The table lists 10 crystals of the CsCl type that contain copper with their maximum zone-centre phonon frequency without LO shift and lattice parameter a, all calculated with PBE in VASP.

```json
[
  {"crystal": "NiCu", "max. phonon at Γ, no LO shift (cm⁻¹)": 255, "a (Å)": 2.8366},
  {"crystal": "ZnCu", "max. phonon at Γ, no LO shift (cm⁻¹)": 195, "a (Å)": 2.9691},
  {"crystal": "CuRh", "max. phonon at Γ, no LO shift (cm⁻¹)": 230, "a (Å)": 2.9781},
  {"crystal": "AlCu", "max. phonon at Γ, no LO shift (cm⁻¹)": 240, "a (Å)": 2.9945},
  {"crystal": "CuW", "max. phonon at Γ, no LO shift (cm⁻¹)": 197, "a (Å)": 3.0365},
  {"crystal": "TaCu", "max. phonon at Γ, no LO shift (cm⁻¹)": 147, "a (Å)": 3.1212},
  {"crystal": "CuHg", "max. phonon at Γ, no LO shift (cm⁻¹)": 125, "a (Å)": 3.2353},
  {"crystal": "YCu", "max. phonon at Γ, no LO shift (cm⁻¹)": 138, "a (Å)": 3.4810},
  {"crystal": "GdCu", "max. phonon at Γ, no LO shift (cm⁻¹)": 124, "a (Å)": 3.5124},
  {"crystal": "EuCu", "max. phonon at Γ, no LO shift (cm⁻¹)": 119, "a (Å)": 3.6194}
]
```

- No crystal here has a maximum zone-centre phonon frequency without LO shift above that of NiCu, which is 255 cm⁻¹, and none has one below that of EuCu, which is 119 cm⁻¹.
- The lattice parameter a and the maximum zone-centre phonon frequency without LO shift tend to run against each other. A larger lattice parameter a usually comes with a lower maximum zone-centre phonon frequency without LO shift.
- Compare AlCu and ZnCu: the lattice parameter a is 2.9945 Å for AlCu and 2.9691 Å for ZnCu, while the maximum zone-centre phonon frequency without LO shift is 240 cm⁻¹ and 195 cm⁻¹. So here the larger lattice parameter a goes with the higher maximum zone-centre phonon frequency without LO shift.